Using VASP 6.6.1 with PBE, I calculated the maximum atomic spin moment, formation energy and volume per atom of 15 crystals of space group R3m, and these are the values. Unlike the other columns, the mean atomic mass follows directly from the formula.

\begin{tabular}{lrrrr}
\hline
crystal & max. spin moment of an atom (μB) & formation energy (eV/atom) & volume per atom (Å³) & mean atomic mass (u) \\
\hline
Mn20Ni3C6 & 2.9 & -0.034 & 9.68 & 46.45 \\
Li2V3MnO8 & 4.1 & -2.225 & 10.26 & 24.97 \\
Fe2CoNi & 2.5 & 0.056 & 11.39 & 57.33 \\
VCrNi9Mo & 2.4 & -0.077 & 11.43 & 60.59 \\
CoCu3N & 0.5 & 0.463 & 11.72 & 52.72 \\
Ti3VCo8 & 0.7 & -0.231 & 12.08 & 55.50 \\
Fe2CoPd & 2.8 & 0.084 & 12.80 & 69.26 \\
Fe2CoPt & 2.8 & 0.020 & 12.95 & 91.43 \\
MnFeAs2O6 & 3.8 & -1.270 & 13.13 & 35.66 \\
Co3Cu3Sn2 & 1.5 & 0.127 & 13.76 & 75.61 \\
Zr3MnFe8 & 3.4 & -0.222 & 13.94 & 64.61 \\
Mn2CoAuSb2 & 3.8 & -0.057 & 19.11 & 101.55 \\
ScZr4In5Fe5 & 1.6 & 0.122 & 20.49 & 84.21 \\
SrEuTeSe & 6.6 & -1.863 & 33.03 & 111.54 \\
MnCdTe2 & 4.3 & -0.272 & 34.08 & 105.64 \\
\hline
\end{tabular}

The formation energy and the maximum atomic spin moment tend to run against each other: a higher formation energy mostly comes with a smaller maximum atomic spin moment. Fe2CoPd and Ti3VCo8 go against this. Fe2CoPd has the higher formation energy of the two (0.084 eV/atom against -0.231 eV/atom), but its maximum atomic spin moment of 2.8 μB is larger than the 0.7 μB of Ti3VCo8. SrEuTeSe has the largest maximum atomic spin moment in the table (6.6 μB), and CoCu3N has the smallest maximum atomic spin moment (0.5 μB).